## Computed formation energy, electronic permittivity and band gap for a set of crystals of space group I-4m2

For 18 crystals of space group I-4m2, the formation energy, electronic permittivity and band gap given below were obtained from PBE calculations performed with VASP.

```
crystal	formation energy (eV/atom)	electronic relative permittivity	band gap (eV)
ZrHfSi2O8	-3.1755	4.04	4.7
ZrHfO4	-3.5135	4.26	4.0
LaScAs2O8	-2.2460	3.94	3.3
NbAlSi2O8	-2.6647	4.44	3.1
ZrGeO4	-2.4398	4.45	2.8
Ca2CrWO8	-2.5196	3.35	2.7
ScTaO4	-3.1994	4.75	2.7
LuTaO4	-3.2707	4.41	2.6
YTaO4	-3.2264	4.46	2.5
ZrTiSiSnO8	-2.4831	5.43	2.4
TiSnO4	-2.2927	5.38	2.3
LaTaO4	-3.1530	4.65	2.3
Ti2SiSnO8	-2.3367	6.39	2.2
HfTiO4	-3.2994	5.39	2.2
Mg5Te2SeS2	-1.1336	4.89	1.9
MgCd2S3	-0.8938	5.30	1.7
Al4GaP5	-0.5869	8.61	1.6
Si4GeC5	-0.1350	7.21	1.4
```

The highest electronic permittivity in the table is that of Al4GaP5, at 8.61, whereas Ca2CrWO8, at 3.35, has the lowest. The data indicate an inverse tendency: where the band gap is larger, the electronic permittivity is mostly lower. One departure from the trend involves ZrTiSiSnO8 and Mg5Te2SeS2: ZrTiSiSnO8 has the larger band gap of the two (2.4 eV versus 1.9 eV) but the higher electronic permittivity (5.43 versus 4.89). Those 14 crystals that contain oxygen show a mean electronic permittivity of 4.67, whereas the others show 6.50.